For 8 films with (111) faces, the work function and density of states near the Fermi level given below were calculated with LDA using VASP 6.6.1. The geometries come from an earlier relaxation with PBEsol.

| crystal | crystal structure | film | work function (eV) | DOS within 0.2 eV of the Fermi level (states/eV per atom) |
|---|---|---|---|---|
| IrRu2Ge3(111) | – | 14 Å, Ir at the surface | 5.88 | 0.9 |
| CoSi2(111) | fluorite | 18.4 Å | 5.30 | 0.5 |
| MgPd3(111) | Cu3Au type | 6.8 Å | 5.00 | 1.1 |
| Ru2SiGe3(111) | – | 14 Å, Si at the surface | 5.00 | 0.7 |
| Ti2Al3Pt3(111) | – | 9 Å, Pt at the surface | 4.72 | 0.7 |
| ScAl3(111) | Cu3Au type | 14.1 Å | 4.50 | 0.4 |
| AgRu2Ge3(111) | – | 14 Å, Ag at the surface | 4.42 | 0.5 |
| LiZn(111) | – | 14 Å, Zn at the surface | 4.24 | 0.4 |

The density of states near the Fermi level and the work function tend to rise together: a higher density of states near the Fermi level usually means a larger work function. The tendency does not hold for Ti2Al3Pt3(111) and CoSi2(111). Although Ti2Al3Pt3(111) has the higher density of states near the Fermi level, 0.7 states/eV per atom compared with 0.5 states/eV per atom, its work function of 4.72 eV is smaller than the 5.30 eV of CoSi2(111).